Calculated with PBEsol in the unnamed plane-wave code, the density, mean nearest-neighbour distance and formation energy of 12 crystals that contain aluminium are collected in the table below. No calculation is involved in the mean atomic mass, which is taken from the formula.

| crystal | structure | mean atomic mass (u) | density (g/cm³) | mean nearest-neighbour distance (Å) | formation energy (eV/atom) |
|---|---|---|---|---|---|
| NbAlO4 | Cmc2_1 | 31 | 4.3 | 1.83 | −2.677 |
| YAl2N3 | P2_1/m | 31 | 4.8 | 2.03 | −1.315 |
| Sc5AlN6 | C2/m | 28 | 4.3 | 2.17 | −1.894 |
| AlNi | P2_13 | 43 | 5.9 | 2.39 | −0.645 |
| Al5Cu4Ag | Cm | 50 | 5.8 | 2.47 | −0.181 |
| Al4CoPt3 | R3 | 94 | 11.3 | 2.49 | −0.873 |
| Al2Ni12BiSb | Fmm2 | 68 | 9.5 | 2.50 | −0.213 |
| Al4Sb3P | P-43m | 63 | 3.9 | 2.52 | −0.191 |
| Al2SbAs | R3m | 63 | 4.0 | 2.53 | −0.243 |
| Al6NiAg3 | P-3m1 | 54 | 5.5 | 2.53 | −0.142 |
| Al2In4Sb5N | P3m1 | 95 | 5.4 | 2.56 | 0.041 |
| Al3Cu | P4/mmm | 36 | 4.1 | 2.64 | −0.105 |

Mean nearest-neighbour distance ranges from 1.83 Å for NbAlO4 to 2.64 Å for Al3Cu. Where the mean nearest-neighbour distance is larger, the formation energy tends to be higher too. One exception is Al2SbAs: its mean nearest-neighbour distance is larger than that of Al5Cu4Ag (2.53 Å against 2.47 Å), yet its formation energy is lower (−0.243 eV/atom against −0.181 eV/atom).